We calculated the effective electron mass, lattice parameter a and band gap of 8 crystals of space group Fd-3m that contain oxygen with r2SCAN. The calculations were run in the unnamed plane-wave code, and the results are collected in the table below.

| crystal | electron mass (mₑ) | a (Å) | band gap (eV) |
|---|---|---|---|
| AgPO3 | 0.32 | 9.180 | 1.30 |
| AgNbO3 | 0.46 | 10.416 | 1.33 |
| In2Si2O7 | 0.31 | 9.431 | 2.68 |
| La2Ti2O7 | 0.94 | 10.428 | 3.27 |
| Y2Ti2O7 | 0.90 | 10.095 | 3.28 |
| La2Sn2O7 | 0.36 | 10.728 | 3.52 |
| La2Zr2O7 | 1.09 | 10.814 | 4.56 |
| La2Hf2O7 | 2.19 | 10.774 | 4.76 |

Of the crystals listed, La2Zr2O7 has the largest lattice parameter a, at 10.814 Å, and AgPO3 has the smallest lattice parameter a, at 9.180 Å. Broadly, the lattice parameter a follows the band gap: a larger band gap mostly goes with a larger lattice parameter a. One exception is In2Si2O7. Its band gap is larger than that of AgNbO3 (2.68 eV against 1.33 eV), yet its lattice parameter a is smaller (9.431 Å against 10.416 Å). Consider La2Ti2O7 10.428 Å, La2Zr2O7 10.814 Å, La2Hf2O7 10.774 Å. One element moves down its group while the rest stay the same, yet the lattice parameter a goes up at some steps and down at others.